Calculated band gaps for crystals that contain sulfur

The band gaps in the following table were computed in Quantum ESPRESSO 7.5 with AM05, for 9 crystals that contain sulfur. The crystal structures were relaxed beforehand with a different method, r2SCAN. The mean atomic mass is given by the formula alone, so it is not a calculated result.

| crystal | structure | band gap (eV) | mean atomic mass (u) |
|---|---|---|---|
| ZrSnTeS3 | P2_1 | 1.31 | 72 |
| Ag6AsPS6 | R3 | 1.09 | 68 |
| LaSO | Cmce | 1.42 | 62 |
| Zn2SeS | P3m1 | 1.40 | 60 |
| CdCuAgSiS4 | I-4 | 0.86 | 55 |
| Rb2Ni3S4 | Fmmm | 0.75 | 53 |
| NaCdAgSiS4 | I-4 | 1.45 | 50 |
| NiS2 | Pa-3 | 0.00 | 41 |
| SrSO3 | P2_1/m | 4.42 | 34 |

Of all the crystals here, SrSO3 has the largest band gap (4.42 eV), while NiS2 has the smallest (0.00 eV). Comparing the mean atomic mass with the band gap, there is no clear relation between them for this set of crystals.